The mean nearest-neighbour distance, surface energy and minimum direct gap shown here for 13 films that contain tin are calculated values. Quantum ESPRESSO 7.5 was used, with PBE as the method.

```
crystal         crystal structure    film  mean nearest-neighbour distance (Å)  surface energy (J/m²)  minimum direct gap (eV)
MgSnO3(0001)                  R-3   9.5 Å                                 2.01                   0.84                      3.0
HfSnO4(100)                  Cmmm  10.3 Å                                 2.03                   0.97                      1.1
Sn2Pb3S5(010)                C2/m   8.4 Å                                 2.69                   0.19                      1.2
SnSiO4(100)               P-42_1m   9.1 Å                                 1.77                   0.75                      1.8
SrSnN2(100)                P4/nmm   8.0 Å                                 2.19                   0.78                      0.3
GeSnO4(100)                Pmn2_1   9.3 Å                                 1.90                   1.45                      0.4
SnTe(001)               rock salt  19.2 Å                                 3.02                   0.13                      0.4
TiSnO4(100)                 I-4m2   7.8 Å                                 1.93                   0.60                      3.0
SnO2(100)                    Pbcn   7.2 Å                                 2.03                   1.44                      1.3
PbSnS2(110)                Pmc2_1   8.9 Å                                 2.65                   0.21                      1.3
SnPb4SeS4(100)               I4mm   8.5 Å                                 2.76                   0.21                      1.3
MgSnBi2(11-20)                R3m   4.8 Å                                 2.86                   0.27                      0.7
Mg2SiSnN4(100)                I-4   4.7 Å                                 1.90                   1.52                      0.9
```

The surface energy of Mg2SiSnN4(100), 1.52 J/m², is the highest value in the table. At the other end, 0.13 J/m² is obtained for SnTe(001). A tendency can be seen for the mean nearest-neighbour distance to be smaller in crystals whose surface energy is higher. An exception is found for SnO2(100) and SnSiO4(100): the surface energy of SnO2(100) is higher (1.44 J/m² against 0.75 J/m²), yet its mean nearest-neighbour distance is larger (2.03 Å against 1.77 Å).